## The minimum optical phonon frequency, transverse speed of sound, density and maximum zone-centre phonon frequency without LO shift of crystals of space group R3m

Here are 12 crystals of space group R3m, each with its minimum optical phonon frequency, transverse speed of sound, density and maximum zone-centre phonon frequency without LO shift as calculated by PBE. The calculations were run in CP2K.

```
crystal	min. optical phonon at Γ (cm⁻¹)	transverse speed of sound (km/s)	density (g/cm³)	max. phonon at Γ, no LO shift (cm⁻¹)
SnPb3	19	1.2	7.3	133
SiPb3	23	1.3	7.2	256
GaAuTe2	46	1.3	6.7	195
Cd3Hg2Te5	16	1.4	6.2	145
ZnCdO2	57	2.0	5.9	513
BaTiO3	162	2.7	5.7	556
YZnGaO4	95	3.3	5.3	638
CrAgS2	31	2.4	5.0	371
AgSbS2	23	1.7	5.0	304
VGaC2	181	3.6	4.9	785
AlIn3Sb2P2	23	2.2	4.7	323
B2PN	301	7.7	3.1	975
```

The transverse speed of sound and the maximum zone-centre phonon frequency without LO shift are broadly linked, in that crystals with a higher transverse speed of sound mostly show a higher maximum zone-centre phonon frequency without LO shift. Compare Cd3Hg2Te5 and SiPb3: the transverse speed of sound is higher for Cd3Hg2Te5 (1.4 km/s, against 1.3 km/s), while the maximum zone-centre phonon frequency without LO shift is lower (145 cm⁻¹, against 256 cm⁻¹). The highest transverse speed of sound belongs to B2PN (7.7 km/s), while SnPb3 has the lowest (1.2 km/s). As a rule, PBE overestimates volumes slightly, which makes the calculated densities slightly too low.